## Crystals of space group P2/m: net spin moment per atom and density of states near the Fermi level

The table lists the net spin moment per atom and density of states near the Fermi level of 14 crystals of space group P2/m, calculated with PBE in GPAW.

| crystal | net moment per atom (μB) | DOS within 0.2 eV of the Fermi level (states/eV per atom) |
|---|---|---|
| Co4NiPtRu2 | 0.97 | 1.5 |
| CoRu | 0.43 | 1.5 |
| Co5Ru | 1.40 | 1.4 |
| Fe2NiPt3 | 1.30 | 0.9 |
| Fe2Co2NiPd3 | 1.42 | 0.9 |
| MnFe2Ni3 | 1.75 | 0.8 |
| Co3CuTe4 | 0.17 | 0.7 |
| Fe3Co2Pt | 1.98 | 0.7 |
| ZnGaFe6 | 1.71 | 0.7 |
| ZnFe6Ge | 1.72 | 0.7 |
| AlCo | 0.19 | 0.7 |
| MnFe2Pt3 | 1.77 | 0.6 |
| MnFe2Pd3 | 1.79 | 0.6 |
| MnCoB8 | 0.11 | 0.3 |

Across this table, net spin moment per atom and density of states near the Fermi level are not clearly related.